### Calculated volume per atom, bulk modulus and elastic constant C33 of crystals that contain tungsten

For this numerical experiment the volume per atom, bulk modulus and elastic constant C33 of 16 crystals that contain tungsten were calculated with MACE-MPA-0, using MACE, and the results are collected in the following table.

| crystal | structure | volume per atom (Å³) | bulk modulus (GPa) | C33 (GPa) |
|---|---|---|---|---|
| WSiGe | I4mm | 14.41 | 213.58 | 409 |
| VWSi4 | I4_1/amd | 13.16 | 236.12 | 529 |
| VW4Si9Ge | I4mm | 13.59 | 264.40 | 552 |
| WMoGeC | P3m1 | 12.79 | 217.42 | 362 |
| ZrNbWC3 | P3m1 | 11.52 | 334.07 | 534 |
| WMo2N3 | P-3m1 | 9.95 | 435.19 | 900 |
| VWN2 | P-3m1 | 9.52 | 380.07 | 719 |
| HfW5CN5 | P3m1 | 10.40 | 404.76 | 779 |
| CoNiW8Si2 | P422 | 14.16 | 318.60 | 444 |
| TaWSi2 | P4/mmm | 15.71 | 111.74 | 324 |
| Ta3Nb4WC4 | P3m1 | 13.78 | 275.02 | 483 |
| NbW4 | R-3m | 16.43 | 343.25 | 490 |
| WTeO6 | P4mm | 14.12 | 174.04 | 470 |
| Ti3W2Si3 | P6_3/mcm | 15.28 | 200.11 | 456 |
| W2N | P-31m | 12.54 | 280.89 | 350 |
| WSn2 | P6_422 | 19.31 | 102.36 | 229 |

Of all the crystals listed, WMo2N3 shows the highest bulk modulus (435.19 GPa) and WSn2 the lowest (102.36 GPa). On the whole, the bulk modulus is higher where the elastic constant C33 is higher, even if not every pair of crystals follows this pattern. One pair that departs from this trend is WTeO6 and W2N. Although the elastic constant C33 of WTeO6 is higher (470 GPa compared with 350 GPa), its bulk modulus of 174.04 GPa is lower than the 280.89 GPa found for W2N. If only the 4 crystals that contain nitrogen are considered, the average bulk modulus is 375.23 GPa, whereas the other crystals give an average of 232.56 GPa.